Table of elastic constant C11, Debye temperature and density for crystals of space group P4/mmm that contain selenium

The table lists the elastic constant C11, Debye temperature and density of 10 crystals of space group P4/mmm that contain selenium. All values were calculated with PET-OMAD-S in UPET.

```
crystal      C11 (GPa)  elastic Debye temperature (K)  density (g/cm³)
CsAg4Se3          46.8                            139             6.82
BiSe3            128.0                            180             7.43
Pb2SeS            81.3                            190             8.05
CdPtTeSe         137.8                            203             9.84
SbSe3            142.9                            224             6.34
Zn2Sn2TeSe3      122.0                            232             6.48
Cd3SnSe4          96.6                            233             6.89
ZnSnSe2           93.6                            238             6.35
MgGeTeSe          98.1                            292             5.41
Ge2SeS           110.5                            314             5.25
```

Among these crystals, the density of CdPtTeSe is highest, at 9.84 g/cm³. The density of Ge2SeS is lowest, at 5.25 g/cm³. As a rule of thumb, a higher Debye temperature comes with a lower density in this table. Some crystals do not follow it. Compare CdPtTeSe and CsAg4Se3. CdPtTeSe has the higher Debye temperature, 203 K against 139 K. But its density is higher, 9.84 g/cm³ against 6.82 g/cm³.